### Results for crystals of the CsCl type that contain lead, density, density of states near the Fermi level and lattice parameter a

All 10 crystals of the CsCl type that contain lead in the table were run with r2SCAN in VASP 6.6.1, and the columns give density, density of states near the Fermi level and lattice parameter a.

```
crystal	density (g/cm³)	DOS within 0.2 eV of the Fermi level (states/eV per atom)	a (Å)
NaPb	7.02	0.392	3.790
LiPb	8.03	0.326	3.537
PbS	8.26	0.215	3.637
InPb	9.24	0.478	3.868
SnPb	9.31	0.587	3.874
AgPb	11.04	0.332	3.619
ThPb	11.98	1.668	3.933
CoPb	12.41	0.515	3.290
RhPb	13.71	1.134	3.349
IrPb	17.30	1.301	3.372
```

In general, a higher density comes with a higher density of states near the Fermi level in this table. Compare PbS with NaPb: PbS has the higher density, 8.26 g/cm³ against 7.02 g/cm³, while its density of states near the Fermi level of 0.215 states/eV per atom is lower than the 0.392 states/eV per atom of NaPb. Going down the group in CoPb 12.41 g/cm³, RhPb 13.71 g/cm³, IrPb 17.30 g/cm³, the density rises at every step.